Computed minimum direct gap and ionisation energy of films that contain gallium

The minimum direct gap and ionisation energy given here for 8 films that contain gallium were obtained by calculation, using HSE06@PBE as implemented in GPAW 26.7.0. The calculations use structures that had first been relaxed with PBEsol.

```json
[
  {"crystal": "GaF3(10-10)", "crystal structure": "R-3c", "film": "5.7 Å", "minimum direct gap (eV)": 6.01, "ionisation energy (eV)": 11.617},
  {"crystal": "AlGaO3(0001)", "crystal structure": "R-3", "film": "13.3 Å", "minimum direct gap (eV)": 5.57, "ionisation energy (eV)": 7.932},
  {"crystal": "LiGaO2(11-20)", "crystal structure": "R-3m", "film": "8.7 Å", "minimum direct gap (eV)": 4.29, "ionisation energy (eV)": 7.281},
  {"crystal": "GaAlN2(11-20)", "crystal structure": "P3m1", "film": "9.4 Å", "minimum direct gap (eV)": 3.62, "ionisation energy (eV)": 6.721},
  {"crystal": "Ga2AsP(11-20)", "crystal structure": "P3m1", "film": "3.9 Å", "minimum direct gap (eV)": 2.58, "ionisation energy (eV)": 6.074},
  {"crystal": "Al2GaAs3(100)", "crystal structure": "I-4m2", "film": "6.0 Å", "minimum direct gap (eV)": 1.30, "ionisation energy (eV)": 5.635},
  {"crystal": "Ga3As2P(100)", "crystal structure": "Imm2", "film": "5.9 Å", "minimum direct gap (eV)": 1.38, "ionisation energy (eV)": 5.489},
  {"crystal": "Ga4Sb2AsP(010)", "crystal structure": "Cm", "film": "10.3 Å", "minimum direct gap (eV)": 1.36, "ionisation energy (eV)": 5.094}
]
```

The minimum direct gap ranges from 1.30 eV for Al2GaAs3(100) to 6.01 eV for GaF3(10-10). In most cases, a crystal whose ionisation energy is higher also has a minimum direct gap that is larger, although there are exceptions. Compare Al2GaAs3(100) with Ga3As2P(100). Although Al2GaAs3(100) has the higher ionisation energy (5.635 eV, against 5.489 eV for Ga3As2P(100)), its minimum direct gap of 1.30 eV is smaller than the 1.38 eV of Ga3As2P(100).